**Calculated values of maximum shift of a host atom and defect formation energy for point defects in crystals that contain silicon**

The following table contains the calculated maximum shift of a host atom and defect formation energy for 10 point defects in crystals that contain silicon. All values were obtained with PET-OMat-S in UPET.

| crystal | crystal structure | defect | max. shift of a host atom (Å) | defect formation energy (eV) |
|---|---|---|---|---|
| ZnSiO3 | R32 | Si vacancy, cell of 39 atoms | 0.343 | 10.56 |
| Zr2PtIr3Si4 | P-4m2 | Zr interstitial, cell of 31 atoms | 1.061 | 4.51 |
| Ta2NbSi6 | C222 | Nb vacancy, cell of 35 atoms | 0.140 | 3.99 |
| NbSiC2 | P3m1 | Nb vacancy (site 2 of 2), cell of 31 atoms | 0.261 | 3.41 |
| Si3Ge | P2/m | Si vacancy (next to 2 Ge and 2 Si), cell of 31 atoms | 0.537 | 2.89 |
| Si13C3 | Pm | Si interstitial, cell of 33 atoms | 0.248 | 2.62 |
| TiTaSi2 | R-3m | Si vacancy, cell of 27 atoms | 0.057 | 1.73 |
| CoNi3Si8 | R-3m | Si vacancy (site 1 of 4), cell of 35 atoms | 0.038 | 1.23 |
| Co3Si2SeS | R3m | Si-on-S antisite, cell of 28 atoms | 0.153 | 0.66 |
| VNiSi | half-Heusler | V vacancy, cell of 23 atoms | 0.069 | 0.58 |

The highest defect formation energy in the set belonged to the Si vacancy in ZnSiO3, at 10.56 eV, while the V vacancy in VNiSi had the lowest defect formation energy, at 0.58 eV. When the crystals were compared pairwise, the one with the larger maximum shift of a host atom usually also had the higher defect formation energy. The trend was broken by the Si vacancy in Si3Ge and the Nb vacancy in Ta2NbSi6: although the maximum shift of a host atom was larger for the Si vacancy in Si3Ge (0.537 Å) than for the Nb vacancy in Ta2NbSi6 (0.140 Å), the defect formation energy of the Si vacancy in Si3Ge was lower, at 2.89 eV against 3.99 eV.

Defect energies were calculated for neutral defects, with atoms exchanged with the pure elements.